Below are 12 films that contain nickel with their maximum atomic spin moment and density of states near the Fermi level, each calculated in SIESTA 5.4.2 using vdW-DF-cx. These calculations use structures relaxed earlier with PBEsol.

```
crystal	crystal structure	film	max. spin moment of an atom (μB)	DOS within 0.2 eV of the Fermi level (states/eV per atom)
CoNiRu(010)	Pmm2	5.3 Å	1.5	1.6
NiPd3(001)	C2/c	6.6 Å	1.0	1.8
Ni2Pt(001)	P2/m	12.5 Å	0.8	1.7
NiCu(001)	C2/m	4.2 Å	0.4	1.3
Ni5Pd(001)	P2/m	12.2 Å	0.7	1.8
Fe5CoNi2(010)	Cmm2	7.7 Å	2.9	1.0
Fe3Co2Ni5(110)	–	9 Å, Co at the surface	2.6	1.0
FeNi(100)	P4/nmm	3.7 Å	2.9	1.3
FeNiB(010)	Ima2	7.5 Å	2.8	0.8
NiPt(11-20)	WC type	6.7 Å	0.8	1.7
Fe3Ni5Ru2(110)	–	9 Å, Ru at the surface	2.5	1.5
Fe3Ni5Cu2(110)	–	9 Å, Cu at the surface	2.6	0.8
```

- Crystals with a larger maximum atomic spin moment tend to have a lower density of states near the Fermi level.
- Compare NiPd3(001) with NiCu(001): the maximum atomic spin moment of NiPd3(001) is larger at 1.0 μB (against 0.4 μB), but its density of states near the Fermi level of 1.8 states/eV per atom is higher than the 1.3 states/eV per atom of NiCu(001).
- Another case: FeNi(100) shows a larger maximum atomic spin moment than Fe3Ni5Cu2(110) does (2.9 μB and 2.6 μB), and still its density of states near the Fermi level, at 1.3 states/eV per atom, is higher than the 0.8 states/eV per atom of Fe3Ni5Cu2(110).
- Splitting the table gives a mean maximum atomic spin moment of 2.7 μB for the 6 crystals that contain iron and 0.9 μB for the rest.